Band gap, density, lattice parameter b and lattice parameter c of crystals of space group Pm that contain boron

The table below gives the calculated band gap, density, lattice parameter b and lattice parameter c of 8 crystals of space group Pm that contain boron, obtained with PBE in the unnamed plane-wave code.

| crystal | band gap (eV) | density (g/cm³) | b (Å) | c (Å) |
|---|---|---|---|---|
| Fe3Ni5B4 | 0.000 | 7.8 | 4.251 | 5.033 |
| Fe5Ni3B4 | 0.000 | 7.7 | 4.234 | 5.049 |
| Al2GaBN4 | 3.182 | 4.1 | 3.020 | 5.271 |
| Fe2CoNiB4 | 0.000 | 7.2 | 2.984 | 5.321 |
| Sc2GaBN4 | 1.793 | 4.0 | 3.356 | 5.557 |
| GaIn2BN4 | 0.464 | 6.1 | 3.317 | 5.575 |
| GaIn2BP4 | 0.210 | 4.3 | 3.861 | 6.718 |
| GaIn2BSb4 | 0.000 | 5.5 | 4.333 | 7.568 |

The mean band gap is 1.813 eV for the 3 crystals that contain nitrogen and 0.042 eV for the others. In most cases a crystal with a higher density has a smaller band gap. One exception is Al2GaBN4, whose density of 4.1 g/cm³ is higher than the 4.0 g/cm³ of Sc2GaBN4, whilst its band gap, 3.182 eV, is larger than 1.793 eV.

As is usual with PBE, the calculated band gaps tend to be smaller than measured. The densities here may be slightly low, since PBE usually gives volumes slightly larger than measured.